For 20 crystals that contain magnesium, elastic constant C44 and Young's modulus were calculated with PET-OMat-S using UPET. The results are tabulated below.

| crystal | C44 (GPa) | Young's modulus (GPa) |
|---|---|---|
| MgGeN2 (R-3m) | 116.2 | 336.6 |
| Mg3BeO4 (I-42m) | 97.8 | 179.8 |
| MgSnN2 (P3m1) | 50.0 | 151.3 |
| Mg5Co9As7 (P-6) | 47.5 | 112.2 |
| K2MgZnH6 (Fm-3m) | 41.9 | 72.0 |
| MgGeSeS (R3m) | 28.2 | 77.6 |
| Mg2GaCuSe4 (I-42m) | 27.5 | 56.2 |
| MgCu2 (P6/mmm) | 26.8 | 85.3 |
| Mg3SnTe2S2 (P4/mmm) | 20.9 | 68.2 |
| Li2MgGe2Pb (R3m) | 18.9 | 51.8 |
| Y2MgTiS6 (P-6m2) | 18.2 | 52.2 |
| SrMgGe (P-6m2) | 17.1 | 45.4 |
| CaMg4Sc (P-6m2) | 15.3 | 46.4 |
| NaMgAs (P4/nmm) | 15.2 | 48.1 |
| MgCd7Se8 (P3m1) | 14.1 | 42.5 |
| Mg2Zn5CdTe8 (R3m) | 14.1 | 44.4 |
| MgAgP (P-62m) | 12.1 | 52.4 |
| CaMg2 (P6_3/mmc) | 11.5 | 35.6 |
| Mg4ZnCd3Te8 (R3m) | 11.1 | 34.2 |
| MgSb2C2 (P-3m1) | 0.6 | 49.9 |

MgGeN2 has the highest Young's modulus in the table, 336.6 GPa. The lowest Young's modulus, 34.2 GPa, belongs to Mg4ZnCd3Te8. In most cases, the elastic constant C44 increases as the Young's modulus does. Against this tendency, MgAgP has a higher Young's modulus than SrMgGe (52.4 GPa against 45.4 GPa) and still a lower elastic constant C44 (12.1 GPa against 17.1 GPa). Whether every crystal listed here can be made is not settled by these calculations. Some are known only on paper.